### Calculated change in volume per atom, distance to the site's neighbours and substitution energy of magnesium-doped crystals

This table contains calculated change in volume per atom, distance to the site's neighbours and substitution energy for 12 magnesium-doped crystals. Method: r2SCAN. Program: VASP.

```
crystal  crystal structure                      defect  change in volume (%)  mean distance to neighbours (Å)  substitution energy (eV)
Al2AsP                 R3m  Mg-doped, cell of 28 atoms                  1.20                            2.530                       1.1
NaH              rock salt  Mg-doped, cell of 32 atoms                  0.01                            2.091                       1.8
CdO              rock salt  Mg-doped, cell of 32 atoms                 −1.63                            2.215                      −3.0
SrCO3                 R-3c  Mg-doped, cell of 40 atoms                 −6.24                            2.157                       1.6
Pt                     fcc  Mg-doped, cell of 27 atoms                 −0.21                            2.758                      −2.8
ZnCd3O4              P-43m  Mg-doped, cell of 32 atoms                 −0.01                            1.977                      −2.5
AlNi             CsCl type  Mg-doped, cell of 32 atoms                  0.87                            2.539                       2.1
Ta                     bcc  Mg-doped, cell of 32 atoms                  0.10                            2.900                       1.2
InSb           zinc blende  Mg-doped, cell of 32 atoms                 −0.69                            2.799                       0.0
GaAl3N4                 Pm  Mg-doped, cell of 32 atoms                  1.41                            2.041                       3.5
YAlN2                 R-3m  Mg-doped, cell of 28 atoms                 −2.45                            2.286                       2.2
CaCuP             P6_3/mmc  Mg-doped, cell of 24 atoms                  2.71                            2.415                       1.1
```

Across the table, the change in volume per atom ranges from −6.24 % for Mg-doped SrCO3 to 2.71 % for Mg-doped CaCuP. Sorting the entries by change in volume per atom does not bring the substitution energy into any clear order. For the 3 entries that contain oxygen, the mean change in volume per atom is −2.63 %, compared with 0.33 % for all other entries.

The energies listed are for neutral defects, with the pure elements as the reservoir for exchanged atoms.